# Table of volume per atom, Debye temperature and elastic constant C12 for crystals of two elements

This table gives the volume per atom, Debye temperature and elastic constant C12 of 11 crystals of two elements, as obtained from LDA calculations carried out in the unnamed plane-wave code. Unlike the other columns, the mean atomic mass does not come from the calculations but simply from the formula.

| crystal | structure | volume per atom (Å³) | elastic Debye temperature (K) | mean atomic mass (u) | C12 (GPa) |
|---|---|---|---|---|---|
| MoPb2 | P6_222 | 21.020 | 229.4 | 170.12 | 70.91 |
| LaH2 | fluorite | 14.310 | 333.7 | 46.98 | 57.58 |
| MoSn2 | P6_222 | 18.709 | 362.6 | 111.12 | 77.62 |
| MnMo | CsCl type | 12.605 | 380.4 | 75.44 | 272.43 |
| Mg2Ge | antifluorite | 20.701 | 454.0 | 40.41 | 24.74 |
| WGe2 | I4/mmm | 14.613 | 468.0 | 109.70 | 136.53 |
| IrO2 | Pa-3 | 9.370 | 551.4 | 74.74 | 263.22 |
| Mg2Si | antifluorite | 20.444 | 577.7 | 25.56 | 26.70 |
| OsO3 | ReO3 type | 12.693 | 583.2 | 59.56 | 68.56 |
| WO3 | ReO3 type | 13.463 | 606.8 | 57.96 | 48.99 |
| MoO3 | ReO3 type | 13.335 | 725.8 | 35.99 | 52.56 |

In most cases, a higher mean atomic mass goes together with a higher elastic constant C12. A comparison of MoPb2 with MnMo runs against this tendency: MoPb2 has a higher mean atomic mass (170.12 u against 75.44 u), and yet its elastic constant C12, 70.91 GPa, is lower than the 272.43 GPa of MnMo.